The following table gives calculated values for the work function and density of states near the Fermi level of 7 films that contain palladium. All values come from LDA calculations performed in VASP. All calculations start from geometries that had been relaxed with PBEsol.

| crystal | crystal structure | film | work function (eV) | DOS within 0.2 eV of the Fermi level (states/eV per atom) |
|---|---|---|---|---|
| PdPt2Sn6(10-10) | P-3m1 | 3.9 Å | 4.8 | 0.49 |
| CoPdO2(11-20) | R-3m | 7.0 Å | 5.0 | 0.63 |
| PdSi(001) | Pnma | 12.2 Å | 4.8 | 0.41 |
| Cu2Pd7(311) | – | 10 Å, Cu at the surface | 5.2 | 1.66 |
| PdPtSiGe(100) | Pmn2_1 | 3.6 Å | 5.0 | 0.56 |
| Li2Au3Pd3(111) | – | 9 Å, Pd at the surface | 4.9 | 0.38 |
| PdW2Si2Ge(001) | – | 12 Å, Pd at the surface | 5.1 | 0.69 |

A higher density of states near the Fermi level is usually accompanied by a larger work function in this table. Not every pair follows the trend. PdPt2Sn6(10-10), whose density of states near the Fermi level is higher than that of Li2Au3Pd3(111) (0.49 states/eV per atom versus 0.38 states/eV per atom), has a work function of 4.8 eV, which is smaller than the 4.9 eV found for Li2Au3Pd3(111).